Calculated surface energy, minimum direct gap and ionisation energy of films that contain lithium

Every value in the table below is a calculated one: CP2K was used with PBE to obtain the surface energy, minimum direct gap and ionisation energy of 14 films that contain lithium.

```
crystal         crystal structure    film  surface energy (J/m²)  minimum direct gap (eV)  ionisation energy (eV)
Li3YBi2(10-10)              P-3m1   8.1 Å                   0.78                      0.3                    3.62
LiGaTe2(11-20)                R3m  15.4 Å                   0.18                      0.3                    4.64
LiP5(100)                  Pna2_1   5.2 Å                   0.63                      0.7                    4.72
Li3Bi(0001)              P6_3/mmc   8.5 Å                   0.33                      1.1                    3.17
LiNbS3(11-20)                 R3c   6.3 Å                   0.26                      1.2                    6.22
Li2PdO2(010)                 Immm   5.7 Å                   0.69                      1.3                    4.23
Li2ScBiS4(010)               C2/m   9.5 Å                   0.67                      1.3                    5.19
Li4PCl(11-20)                R-3m   4.2 Å                   0.38                      1.6                    3.75
LiInSe2(010)               Pna2_1  17.1 Å                   0.35                      1.7                    6.11
SrLiSbS3(001)              P2_1/c  12.1 Å                   0.33                      1.8                    5.07
Li2TaNbO6(010)               Amm2  10.0 Å                   0.22                      2.9                    7.68
LiNbO3(11-20)                 R3c   7.8 Å                   1.04                      3.0                    7.25
CsLiTeO4(100)                 I-4   6.0 Å                   0.22                      3.1                    6.26
LiTaO3(0001)                  R-3  19.3 Å                   0.25                      4.5                    6.86
```

If you sort the table by minimum direct gap, you will find that a larger minimum direct gap generally means a higher ionisation energy. One exception is worth pointing out: Li4PCl(11-20) has a larger minimum direct gap than LiP5(100) (1.6 eV against 0.7 eV), but its ionisation energy is lower, 3.75 eV compared with 4.72 eV. Comparing SrLiSbS3(001) with LiNbS3(11-20) gives another counterexample. The minimum direct gap of SrLiSbS3(001), at 1.8 eV, is larger than the 1.2 eV of LiNbS3(11-20), whereas its ionisation energy, at 5.07 eV, is lower than the 6.22 eV found for LiNbS3(11-20). The mean ionisation energy is 7.05 eV for the 3 crystals that contain niobium and 4.87 eV for all other crystals in the table.